What follows is a table of 8 point defects in crystals that contain antimony together with their change in volume per atom and distance to the site's neighbours. The values are not measured but calculated, using PBEsol as implemented in Quantum ESPRESSO.

```json
[
  {"crystal": "Ga4SbAs2P", "crystal structure": "R3m", "defect": "Ge-doped, cell of 32 atoms", "change in volume (%)": -1.87, "mean distance to neighbours (Å)": 2.4140},
  {"crystal": "InSb", "crystal structure": "zinc blende", "defect": "25% Hg", "change in volume (%)": -1.44, "mean distance to neighbours (Å)": 2.7734},
  {"crystal": "NiSb", "crystal structure": "NiAs type", "defect": "25% Fe", "change in volume (%)": -0.95, "mean distance to neighbours (Å)": 2.5591},
  {"crystal": "Zr3Ni3Sb4", "crystal structure": "I-43d", "defect": "12.5% Sn", "change in volume (%)": 0.23, "mean distance to neighbours (Å)": 2.5198},
  {"crystal": "AlSb", "crystal structure": "wurtzite", "defect": "25% Ge", "change in volume (%)": 1.48, "mean distance to neighbours (Å)": 2.6684},
  {"crystal": "GaIn5Sb6", "crystal structure": "Pm", "defect": "20% Sn", "change in volume (%)": 1.96, "mean distance to neighbours (Å)": 2.8896},
  {"crystal": "BiSbO4", "crystal structure": "Cmmm", "defect": "Cl-doped, cell of 24 atoms", "change in volume (%)": 2.42, "mean distance to neighbours (Å)": 2.5276},
  {"crystal": "AlBSbN", "crystal structure": "R3m", "defect": "Ge-doped, cell of 28 atoms", "change in volume (%)": 2.57, "mean distance to neighbours (Å)": 2.4026}
]
```

As far as this set of crystals is concerned, the change in volume per atom gives no clear indication of the distance to the site's neighbours.